# Screening crystals of four elements by minimum optical phonon frequency, Debye temperature and maximum zone-centre phonon frequency without LO shift

The table below lists the minimum optical phonon frequency, Debye temperature and maximum zone-centre phonon frequency without LO shift of 12 crystals of four elements, calculated with CHGNet 0.3.0 in the chgnet package.

| crystal | min. optical phonon at Γ (cm⁻¹) | elastic Debye temperature (K) | max. phonon at Γ, no LO shift (cm⁻¹) |
|---|---|---|---|
| ZnFeNiO4 (Imma) | 114 | 387.1 | 508 |
| ZrHfTa2O8 (C222) | 52 | 230.4 | 508 |
| Ti2TaNbO8 (C2/m) | -44 | 408.7 | 561 |
| Sr2MnPbO6 (P-3m1) | -94 | 202.5 | 578 |
| LaLu2AlO6 (Amm2) | 72 | 367.5 | 615 |
| Sr3HfVO7 (I4mm) | 67 | 432.9 | 634 |
| Ba2VBiO6 (P4/mmm) | -261 | 364.7 | 659 |
| MgZnTe2O8 (P2) | 90 | 420.7 | 696 |
| Li2NbBiO6 (R3) | 138 | 440.1 | 733 |
| Li2NbVO6 (R3) | 151 | 501.6 | 806 |
| ZnCdW2O8 (P2) | 66 | 270.4 | 827 |
| MgCdW2O8 (P2) | 71 | 308.0 | 839 |

Crystals with a higher minimum optical phonon frequency tend to have a higher Debye temperature as well, though not without exceptions. The rule does not hold for every pair. Although MgCdW2O8 has the higher minimum optical phonon frequency (71 cm⁻¹, compared with -44 cm⁻¹ for Ti2TaNbO8), its Debye temperature of 308.0 K is lower than the 408.7 K of Ti2TaNbO8.

Likewise, ZnFeNiO4 has a higher minimum optical phonon frequency than Sr3HfVO7 (114 cm⁻¹ and 67 cm⁻¹), and yet the Debye temperature is lower for ZnFeNiO4, with 387.1 K as opposed to 432.9 K for Sr3HfVO7. Compare Sr3HfVO7 (minimum optical phonon frequency 67 cm⁻¹, Debye temperature 432.9 K) with ZnCdW2O8 (minimum optical phonon frequency 66 cm⁻¹, Debye temperature 270.4 K). The minimum optical phonon frequency nearly agrees, while the Debye temperature does not.

The phonon frequencies below include negative numbers. These are the usual way of writing imaginary frequencies, and their presence means that this form of the structure is not stable. A calculation of this type does not establish that a crystal can be made, and several of the crystals here exist only on paper.